The table lists the minimum direct gaps of 12 crystals of space group Pm, calculated with PBE in Quantum ESPRESSO. The crystal structures had been relaxed beforehand with PBEsol. No calculation is involved in the mean atomic mass, which is determined by the formula.

```json
[
  {"crystal": "ZrCu2PbSe4", "minimum direct gap (eV)": 0.3, "mean atomic mass (u)": 93},
  {"crystal": "Y2Tl2S3O", "minimum direct gap (eV)": 1.9, "mean atomic mass (u)": 87},
  {"crystal": "BaHf2PbO6", "minimum direct gap (eV)": 4.0, "mean atomic mass (u)": 80},
  {"crystal": "In4SeS3", "minimum direct gap (eV)": 1.4, "mean atomic mass (u)": 79},
  {"crystal": "Pb2TeSeO6", "minimum direct gap (eV)": 2.6, "mean atomic mass (u)": 72},
  {"crystal": "Ga5InAs3P3", "minimum direct gap (eV)": 0.7, "mean atomic mass (u)": 65},
  {"crystal": "Ga4SeS3", "minimum direct gap (eV)": 2.0, "mean atomic mass (u)": 57},
  {"crystal": "BaTi2PbO6", "minimum direct gap (eV)": 2.0, "mean atomic mass (u)": 54},
  {"crystal": "Na5In3O4", "minimum direct gap (eV)": 1.1, "mean atomic mass (u)": 44},
  {"crystal": "Al4SeS3", "minimum direct gap (eV)": 1.9, "mean atomic mass (u)": 35},
  {"crystal": "Si3Ge3N8", "minimum direct gap (eV)": 3.4, "mean atomic mass (u)": 30},
  {"crystal": "ScAlN2", "minimum direct gap (eV)": 0.8, "mean atomic mass (u)": 25}
]
```

No consistent relation between the minimum direct gap and the mean atomic mass is apparent here. The largest minimum direct gap in the table belongs to BaHf2PbO6, at 4.0 eV. The smallest minimum direct gap belongs to ZrCu2PbSe4, at 0.3 eV. In the series Al4SeS3 1.9 eV, Ga4SeS3 2.0 eV, In4SeS3 1.4 eV, one element is replaced by the next one down its group, but the minimum direct gap neither rises nor falls throughout.